### Calculated band gap and bulk modulus for crystals that contain phosphorus

For 7 crystals that contain phosphorus I calculated the band gap and bulk modulus with r2SCAN, using the unnamed plane-wave code, and collected the results in the table below.

```
crystal           band gap (eV)  bulk modulus (GPa)
AlInP2 (P-4m2)              1.9                  79
In5Bi2P3 (I-4m2)            0.0                  52
In5AsP4 (I-4)               0.8                  66
Ga8As4P3N (R3m)             0.0                  83
AlGaPN (P222_1)             0.0                 126
NbPO5 (P4/nmm)              3.7                 110
In4P3N (P-43m)              0.0                  80
```

For these crystals, knowing the band gap doesn't tell you much about the bulk modulus. Among the 4 crystals that contain indium, the mean bulk modulus is 69 GPa. The remaining crystals give 106 GPa.